These are my PBE results from Quantum ESPRESSO for 8 point defects in crystals that contain ruthenium, listing the change in volume per atom and distance to the site's neighbours of each.

| crystal | crystal structure | defect | change in volume (%) | mean distance to neighbours (Å) |
|---|---|---|---|---|
| SrRu2PbO6 | Imm2 | 16.7% N | -0.31 | 1.802 |
| HfIrRu2O8 | P2/m | 6.25% N | 0.11 | 1.926 |
| RuSbAs | Pmn2_1 | P-doped, −1% biaxial strain in the (010) plane, cell of 24 atoms | -0.41 | 2.455 |
| RuBiO3 | R3c | Cd-doped, cell of 30 atoms | -0.40 | 2.512 |
| FeRu2Si | Heusler | Pd-doped, cell of 32 atoms | 0.68 | 2.606 |
| TiRu | CsCl type | W-doped, cell of 32 atoms | 0.12 | 2.665 |
| RuSi | P2_13 | 25% Re | 1.08 | 2.720 |
| Al4NiCu2Ru | Cmmm | 25% Pd | 1.18 | 2.758 |

Al4NiCu2Ru with 25% Pd has the largest change in volume per atom in the table at 1.18 %, and P-doped RuSbAs has the smallest change in volume per atom at -0.41 %. In general, the distance to the site's neighbours and the change in volume per atom go up together here. Where the distance to the site's neighbours is larger, the change in volume per atom tends to be larger too. One case that doesn't fit is P-doped RuSbAs compared with SrRu2PbO6 with 16.7% N. The distance to the site's neighbours of P-doped RuSbAs is 2.455 Å and that of SrRu2PbO6 with 16.7% N is 1.802 Å, but the change in volume per atom of P-doped RuSbAs (-0.41 %) is smaller than the -0.31 % of SrRu2PbO6 with 16.7% N. Cd-doped RuBiO3 and HfIrRu2O8 with 6.25% N break the trend as well. Cd-doped RuBiO3 has the larger distance to the site's neighbours of the two (2.512 Å vs. 1.926 Å), but its change in volume per atom of -0.40 % is smaller than the 0.11 % I get for HfIrRu2O8 with 6.25% N. The 3 crystals that contain oxygen have a mean change in volume per atom of -0.20 %, the others one of 0.53 %.